### Table of density of states near the Fermi level and work function, films that contain germanium

The table lists density of states near the Fermi level and work function for 13 films that contain germanium, calculated with PBE in SIESTA. All structures were relaxed with PBEsol before these calculations.

| crystal | crystal structure | film | DOS within 0.2 eV of the Fermi level (states/eV per atom) | work function (eV) |
|---|---|---|---|---|
| Sr2LiGe3(010) | Pnnm | 11.7 Å | 0.18 | 2.048 |
| MgMnGe(001) | P4/nmm | 12.9 Å | 0.56 | 3.020 |
| LaPt2SiGe(010) | Pmm2 | 6.5 Å | 0.67 | 3.802 |
| ZrTiSi3Ge(100) | C2 | 4.3 Å | 0.52 | 3.946 |
| TaGe2(001) | Fddd | 8.9 Å | 0.83 | 4.289 |
| FeGe2(101) | I4/mcm | 3.7 Å | 0.63 | 4.290 |
| LaMn2Ge2(101) | I4/mmm | 11.3 Å | 0.73 | 4.291 |
| CoNiSiGe(001) | P2_1 | 9.1 Å | 0.45 | 4.316 |
| TaWSi2Ge2(010) | Amm2 | 4.6 Å | 0.77 | 4.322 |
| Pd5PtGe3(010) | Amm2 | 11.5 Å | 0.29 | 4.497 |
| Si2GeSnC2(11-20) | P3m1 | 5.2 Å | 0.31 | 4.553 |
| PdPtSiGe(100) | Pmn2_1 | 8.9 Å | 0.42 | 4.587 |
| MoSiGe(100) | Pnma | 6.2 Å | 0.57 | 4.736 |

The highest density of states near the Fermi level in the table belongs to TaGe2(001) (0.83 states/eV per atom), the lowest to Sr2LiGe3(010) (0.18 states/eV per atom). In this set, work function does not follow density of states near the Fermi level in any clear way. With density of states near the Fermi level of 0.56 states/eV per atom and 0.57 states/eV per atom, MgMnGe(001) and MoSiGe(100) are near twins in that respect. In work function they differ: 3.020 eV and 4.736 eV.